Calculated band gap, ionisation energy and electron affinity of sheets that contain germanium

For 10 sheets that contain germanium we computed the band gap, ionisation energy and electron affinity at the LDA level in CP2K. The results are given in the following table.

\begin{tabular}{lrrrr}
\hline
crystal & form & band gap (eV) & ionisation energy (eV) & electron affinity (eV) \\
\hline
GeO & single layer & 2.1 & 5.59 & 3.490 \\
GeAsSe & 3 layers & 1.6 & 5.51 & 3.936 \\
GePbS2 & single layer & 1.3 & 4.56 & 3.260 \\
GaGeTe & single layer & 1.1 & 5.14 & 4.081 \\
GeC & 2 layers & 1.0 & 4.89 & 3.857 \\
Ge2TeS & single layer & 0.9 & 4.39 & 3.473 \\
Ge2Sb2S5 & single layer & 0.5 & 5.38 & 4.883 \\
GeSn3TeSe4S3 & single layer & 0.3 & 5.96 & 5.685 \\
GeSnSe4 & single layer & 0.2 & 5.85 & 5.654 \\
Ge2Sb2Se5 & 2 layers & 0.2 & 4.89 & 4.737 \\
\hline
\end{tabular}

Among the 4 crystals that contain selenium, the mean band gap comes to 0.6 eV. The other crystals reach a mean of 1.2 eV. The band gap and the electron affinity mostly move in opposite directions here. A crystal with a larger band gap usually has a smaller electron affinity. One exception is GeAsSe compared with Ge2TeS: GeAsSe has the larger band gap of the two (1.6 eV against 0.9 eV), yet its electron affinity is larger (3.936 eV against 3.473 eV).